# Band gaps across crystals that contain zinc

11 crystals that contain zinc listed. Their band gaps were calculated with LDA, run in GPAW. Structures were relaxed beforehand with a different method, r2SCAN. Mean atomic mass is not a calculated result. It follows from the formula.

| crystal | structure | mean atomic mass (u) | band gap (eV) |
|---|---|---|---|
| MgTi2ZnO6 | R3 | 28 | 3.19 |
| HfZn2SnO6 | R3 | 52 | 2.66 |
| ZnGa4CdO8 | F-43m | 42 | 1.98 |
| ZnP2 | Pna2_1 | 42 | 1.42 |
| MgZnPI | Pmm2 | 62 | 1.41 |
| MgZn2Te3 | P3m1 | 90 | 1.13 |
| Mg3Zn2Cd3S8 | C2/m | 50 | 0.54 |
| ZnSnAs2 | Amm2 | 83 | 0.00 |
| Zn3Hg3Te5S | P3m1 | 122 | 0.00 |
| HfZn3Ga3 | R-3m | 83 | 0.00 |
| Zn6Te5Se | Cmmm | 92 | 0.00 |

Average band gap: 2.61 eV over the 3 crystals that contain oxygen, 0.56 eV over all others. Trend: larger band gap, lower mean atomic mass. It holds for most rows, not all. Not all pairs follow. For HfZn2SnO6, band gap is 2.66 eV and mean atomic mass is 52 u. For ZnP2, band gap is 1.42 eV and mean atomic mass is 42 u. So the larger band gap comes with the higher mean atomic mass here.